### Table of mean nearest-neighbour distance and maximum zone-centre phonon frequency without LO shift for crystals that contain selenium

This table gives mean nearest-neighbour distance and maximum zone-centre phonon frequency without LO shift for 7 crystals that contain selenium, all values calculated with r2SCAN+D3(BJ) in VASP 6.6.1.

```
crystal              mean nearest-neighbour distance (Å)  max. phonon at Γ, no LO shift (cm⁻¹)
K2Se (antifluorite)                                3.298                                   132
SbAsTeSe2 (P2/m)                                   2.745                                   213
HfSe2 (CdI2 type)                                  2.662                                   223
In2SeS (P-6m2)                                     2.583                                   281
HfPtSe2S2 (P3m1)                                   2.507                                   325
Mo2Se3S (P3m1)                                     2.486                                   439
Al4TeSe2S (P3m1)                                   2.465                                   466
```

Al4TeSe2S has the smallest mean nearest-neighbour distance (2.465 Å), and K2Se the largest (3.298 Å). Ordering the crystals by maximum zone-centre phonon frequency without LO shift gives exactly the reverse of their order by mean nearest-neighbour distance.